**Comparison of crystals that contain nickel by net spin moments per atom**

The table lists net spin moments per atom for 13 crystals that contain nickel, calculated with AM05 in VASP 6.6.1. Structure relaxation precedes these calculations and uses PBE. The formula alone fixes the mean atomic mass, so no calculation enters that column.

| crystal | structure | mean atomic mass (u) | net moment per atom (μB) |
|---|---|---|---|
| Co2Ni6Pd3Pt | Pmm2 | 82.03 | 0.8 |
| V2CoNi3Sn2 | Pn-3m | 71.79 | 0.2 |
| Fe3NiSb3As5 | Pm | 80.51 | 0.1 |
| Fe3NiSbAs7 | Pm | 72.70 | 0.1 |
| Fe2Co6Ni6PdPt | I4mm | 69.93 | 1.3 |
| V4Co3Ni5Sn4 | P-43m | 71.80 | 0.0 |
| Fe3NiSb7As | Pm | 96.12 | 0.1 |
| FeCo3Ni3Pd | P4mm | 64.39 | 1.3 |
| Mn2NiSnO6 | R3 | 38.33 | 0.9 |
| CdNiS2 | P3m1 | 58.81 | 0.3 |
| CrFeNi2 | Pmmm | 56.31 | 0.0 |
| Fe3NiAs8 | P2/m | 68.80 | 0.1 |
| Mn2Ni6Pd3Pt | Pmm2 | 81.36 | 1.0 |

The table shows no consistent connection between mean atomic mass and net spin moment per atom.